Results for crystals that contain sodium: volume per atom, density and band gap

The following table contains calculated values of the volume per atom, density and band gap for 11 crystals that contain sodium. The calculations were performed in SIESTA with BLYP. It should be noted that BLYP generally gives band gaps below the measured ones.

| crystal | structure | volume per atom (Å³) | density (g/cm³) | band gap (eV) |
|---|---|---|---|---|
| Cs2NaFeF6 | Fm-3m | 17.594 | 4.329 | 1.7 |
| K2NaCrF6 | Fm-3m | 14.958 | 2.966 | 2.4 |
| Na2TaNbO6 | C2 | 14.424 | 4.787 | 3.7 |
| Na3P | P6_3/mmc | 24.365 | 1.703 | 0.5 |
| NaLaZr2O6 | I-42m | 14.282 | 5.120 | 3.4 |
| Na2TaNbO6 | R3 | 12.619 | 5.472 | 2.6 |
| Cs2NaCrF6 | Fm-3m | 17.419 | 4.335 | 2.3 |
| NaNbO3 | cubic perovskite | 12.920 | 4.213 | 1.5 |
| KNaTe | Pnma | 36.500 | 2.877 | 1.9 |
| Na2SeO | P-6m2 | 20.576 | 2.844 | 0.2 |
| Rb2NaFeF6 | Fm-3m | 16.123 | 3.746 | 1.7 |

In general, crystals with a higher density also have a larger band gap, although the relation is not strict. One exception is Cs2NaFeF6, compared with K2NaCrF6. Although the density of Cs2NaFeF6 is higher (4.329 g/cm³ against 2.966 g/cm³), its band gap (1.7 eV) is smaller than that of K2NaCrF6 (2.4 eV). Another case of this kind is found in NaNbO3 and KNaTe. The density of NaNbO3, 4.213 g/cm³, is higher than that of KNaTe, 2.877 g/cm³. Nevertheless, the band gap of NaNbO3 (1.5 eV) is smaller than that of KNaTe (1.9 eV).